**Calculated density of states near the Fermi level and work function of films with (110) faces**

We calculated the density of states near the Fermi level and work function of 18 films with (110) faces with PBEsol, using SIESTA. The values are collected below. All calculations start from structures relaxed with r2SCAN.

<table>
<tr><th>crystal</th><th>crystal structure</th><th>film</th><th>DOS within 0.2 eV of the Fermi level (states/eV per atom)</th><th>work function (eV)</th></tr>
<tr><td>TaNb4Mo5(110)</td><td>P4/mmm</td><td>6.8 Å</td><td>1.19</td><td>4.28</td></tr>
<tr><td>TiTa4Mo5(110)</td><td>P4/mmm</td><td>9.0 Å</td><td>0.93</td><td>4.38</td></tr>
<tr><td>SrSi2(110)</td><td>I4_1/amd</td><td>4.7 Å</td><td>0.35</td><td>2.59</td></tr>
<tr><td>Hf2TiC3(110)</td><td>I4/mmm</td><td>9.0 Å</td><td>0.17</td><td>3.97</td></tr>
<tr><td>NiCu2Ag(110)</td><td>P4mm</td><td>5.7 Å</td><td>0.83</td><td>4.66</td></tr>
<tr><td>Al4Ni5Cu(110)</td><td>P4/mmm</td><td>6.1 Å</td><td>0.60</td><td>4.71</td></tr>
<tr><td>Pd8Mo(110)</td><td>I4/mmm</td><td>5.8 Å</td><td>0.85</td><td>4.90</td></tr>
<tr><td>ZrTiCN(110)</td><td>P4/mmm</td><td>6.7 Å</td><td>0.30</td><td>2.97</td></tr>
<tr><td>Ti2N(110)</td><td>rutile</td><td>6.9 Å</td><td>0.94</td><td>2.98</td></tr>
<tr><td>Ta4WMo5(110)</td><td>P4/mmm</td><td>4.5 Å</td><td>1.36</td><td>4.37</td></tr>
<tr><td>HfTaNbC3(110)</td><td>I4mm</td><td>6.7 Å</td><td>0.22</td><td>3.31</td></tr>
<tr><td>LaPt2Si2(110)</td><td>P4/nmm</td><td>4.3 Å</td><td>0.66</td><td>3.74</td></tr>
<tr><td>Zr4AgAu(110)</td><td>P4/mmm</td><td>4.6 Å</td><td>1.40</td><td>3.40</td></tr>
<tr><td>TiAlNi2(110)</td><td>Heusler</td><td>4.1 Å</td><td>1.10</td><td>3.98</td></tr>
<tr><td>ZrHf2CN2(110)</td><td>I4mm</td><td>6.8 Å</td><td>0.22</td><td>2.60</td></tr>
<tr><td>MgSc(110)</td><td>CsCl type</td><td>15.1 Å</td><td>1.42</td><td>3.20</td></tr>
<tr><td>CuPt2W(110)</td><td>P4/mmm</td><td>5.9 Å</td><td>0.56</td><td>4.92</td></tr>
<tr><td>NbW4(110)</td><td>I4/mmm</td><td>9.0 Å</td><td>0.70</td><td>4.39</td></tr>
</table>

In this set, the work function does not follow the density of states near the Fermi level in any clear way. The 3 crystals that contain nitrogen have a mean work function of 2.85 eV, the others one of 4.05 eV.